## A look at electron affinity, ionisation energy and minimum direct gap in single layers

The following table brings together 7 single layers, with electron affinity, ionisation energy and minimum direct gap for each, as calculated with PBE in the program PySCF 2.15.1. These calculations started from structures already relaxed with PBEsol.

```
crystal	electron affinity (eV)	ionisation energy (eV)	minimum direct gap (eV)
W3MoS8	3.748	5.7	1.9
CdBiSbTe4	4.326	4.9	0.8
GeSnSe4	5.610	5.9	0.4
GeSnS4	5.712	6.8	1.2
TiSeS	5.771	6.3	0.8
GeSnO4	6.010	8.9	3.2
ZnTeO4	6.159	8.1	2.3
```

At one end of the range stands GeSnO4, whose minimum direct gap of 3.2 eV is the largest here. At the other end is GeSnSe4, with 0.4 eV. In most cases, the crystals with the higher ionisation energy are also the ones with the larger minimum direct gap. The comparison between TiSeS and W3MoS8 breaks the pattern. The ionisation energy is 6.3 eV for TiSeS and 5.7 eV for W3MoS8, but the minimum direct gap of TiSeS, 0.8 eV, is smaller than the 1.9 eV found for W3MoS8.